## Maximum atomic spin moment and maximum gap near the Fermi level of point defects in crystals that contain scandium: calculated values

For 6 point defects in crystals that contain scandium, the maximum atomic spin moment and maximum gap near the Fermi level given here were obtained from calculations with PBE0, performed in VASP 6.6.1. Structural relaxation preceded these calculations and was performed with r2SCAN.

```
crystal     crystal structure                                      defect  max. spin moment of an atom (μB)  max. gap near the Fermi level (eV)
ScAlO3                    R3c            H interstitial, cell of 71 atoms                               0.2                                 6.3
MgScGaO4                  R3m                  Li-doped, cell of 28 atoms                               0.2                                 4.6
ScAl2InS6                  R3                  Hg-doped, cell of 40 atoms                               0.1                                 2.5
Sc3Al3WO12                 R3            O interstitial, cell of 39 atoms                               0.8                                 2.2
Sc4InN5                  R-3m  Sc vacancy (site 2 of 2), cell of 29 atoms                               0.3                                 1.1
Sc2MnSe4               spinel                Sc vacancy, cell of 27 atoms                               4.4                                 0.9
```

The table shows a tendency for the maximum atomic spin moment to decrease as the maximum gap near the Fermi level increases, such that crystals with a larger maximum gap near the Fermi level mostly have a smaller maximum atomic spin moment. A counterexample is provided by the H interstitial in ScAlO3 and Hg-doped ScAl2InS6. With a maximum gap near the Fermi level of 6.3 eV, the H interstitial in ScAlO3 exceeds the 2.5 eV of Hg-doped ScAl2InS6 in this respect, yet its maximum atomic spin moment is larger: 0.2 μB, as opposed to 0.1 μB for Hg-doped ScAl2InS6.